We calculated the density and volume per atom of 13 crystals that contain oxygen with PW91. The runs were done in VASP. The table below collects the results. We list the mean atomic mass for reference. It derives from the formula, not from the calculations.

| crystal | density (g/cm³) | mean atomic mass (u) | volume per atom (Å³) |
|---|---|---|---|
| Al2O3 (R-3c) | 3.88 | 20 | 8.72 |
| CoO (WC type) | 6.64 | 37 | 9.37 |
| MgO2 (Pa-3) | 3.22 | 19 | 9.69 |
| RhO2 (fluorite) | 7.57 | 45 | 9.87 |
| TiO2 (P4_2/mnm) | 4.16 | 27 | 10.64 |
| BPO4 (I-4) | 2.66 | 18 | 11.00 |
| Li3BrO (Pm-3m) | 3.08 | 23 | 12.59 |
| HfO2 (rutile) | 9.19 | 70 | 12.68 |
| KNbO3 (cubic perovskite) | 4.59 | 36 | 13.03 |
| Cu2O (Pn-3m) | 5.96 | 48 | 13.29 |
| BaO2 (I4/mmm) | 5.42 | 56 | 17.29 |
| Ag2O (Pn-3m) | 6.94 | 77 | 18.48 |
| Sr3SnO (Pm-3m) | 4.78 | 80 | 27.64 |

The density reaches its maximum of 9.19 g/cm³ for HfO2. Its minimum, 2.66 g/cm³, belongs to BPO4. A higher density usually goes with a higher mean atomic mass in this set. The trend does not hold for RhO2 and Sr3SnO. RhO2 has a density of 7.57 g/cm³, which is higher than the 4.78 g/cm³ of Sr3SnO. Its mean atomic mass of 45 u is still lower than the 80 u of Sr3SnO. Sr3SnO is less dense than RhO2 despite its heavier atoms. The reason is the volume per atom, which is 27.64 Å³ for Sr3SnO and 9.87 Å³ for RhO2. Since density is the mean atomic mass divided by this volume, the extra room outweighs the extra mass.